A table of crystals that contain thallium with their transverse speed of sound and Young's modulus

For 16 crystals that contain thallium, the table gives the transverse speed of sound and Young's modulus. These are calculated values, obtained with SevenNet-0 in SevenNet.

```
crystal                    transverse speed of sound (km/s)  Young's modulus (GPa)
CsTlI3 (cubic perovskite)                               0.7                    7.3
Zr2TlC (P6_3/mmc)                                       2.1                  104.2
TlBiTe2 (R-3m)                                          1.3                   31.7
TlCu2BSe4 (I-4)                                         1.4                   35.6
KTiTlF6 (P3m1)                                          1.3                   21.8
CsTlF3 (cubic perovskite)                               1.6                   41.6
TlPbBr3 (Pnma)                                          0.9                   12.0
KTlSnF6 (P3m1)                                          1.3                   23.7
Tl2O3 (R-3c)                                            1.7                   81.6
RbTlSnF6 (P3m1)                                         1.2                   21.4
NaZn2TlF6 (Pmm2)                                        2.2                   67.7
TiTl2F6 (P-3m1)                                         1.1                   19.0
InTlS2 (P6_3/mmc)                                       1.6                   44.1
YTlO3 (R32)                                             2.2                  100.2
Tl2Ag2AsCl (Pmn2_1)                                     0.8                   14.3
TlBiF4 (P-42_1m)                                        1.2                   22.1
```

Crystals with a higher transverse speed of sound mostly have a higher Young's modulus as well. One exception: NaZn2TlF6 has a higher transverse speed of sound than Zr2TlC (2.2 km/s against 2.1 km/s), while its Young's modulus is lower (67.7 GPa against 104.2 GPa). The Young's modulus is highest for Zr2TlC, at 104.2 GPa, and lowest for CsTlI3, at 7.3 GPa.